### Table: formation energy, effective electron mass and mean nearest-neighbour distance for crystals of three elements

The table lists 6 crystals of three elements. For each, the formation energy, effective electron mass and mean nearest-neighbour distance come from PBEsol calculations run in GPAW 26.7.0.

| crystal | formation energy (eV/atom) | electron mass (mₑ) | mean nearest-neighbour distance (Å) |
|---|---|---|---|
| MgGeO3 (Pnma) | −2.1451 | 0.38 | 1.931 |
| Rb3Ag3As2 (R-3m) | −0.3173 | 0.30 | 2.921 |
| Zn3Te2Se (C222) | −0.4746 | 0.09 | 2.518 |
| HfGeO4 (P-4m2) | −2.3977 | 0.24 | 1.953 |
| Ag2HgI4 (P-42m) | −0.4317 | 0.20 | 2.802 |
| MgPbS2 (R-3m) | −0.9718 | 0.29 | 2.716 |

I see no clear link between the formation energy and the effective electron mass here. The effective electron mass is largest for MgGeO3 (0.38 mₑ) and smallest for Zn3Te2Se (0.09 mₑ).